Listed: effective electron mass and minimum direct gap of 8 crystals that contain silicon, computed with revPBE+D3(BJ) in CP2K. The geometries used here come from an earlier relaxation with PBEsol. The mean atomic mass is given by the chemical formula alone and was not calculated.

```
crystal,mean atomic mass (u),electron mass (mₑ),minimum direct gap (eV)
Si2GeO6 (C2),24.98,0.6,4.775
Si2Bi3PO14 (P1),46.90,0.7,0.804
Si2As3PO14 (P1),26.79,0.5,2.615
Si3GeSn2N8 (Pm),36.17,0.3,2.232
BaSr3Si4N8 (Cm),39.04,0.4,2.954
Zn2SiGeN4 (Pc),35.94,0.3,2.943
Si3Ge3N8 (R3),29.59,0.4,3.196
MgSiO3 (C2/m),20.08,0.4,4.539
```

Knowing the effective electron mass of a crystal here says little about its mean atomic mass. The mean effective electron mass is 0.6 mₑ for the 4 crystals that contain oxygen and 0.3 mₑ for all others.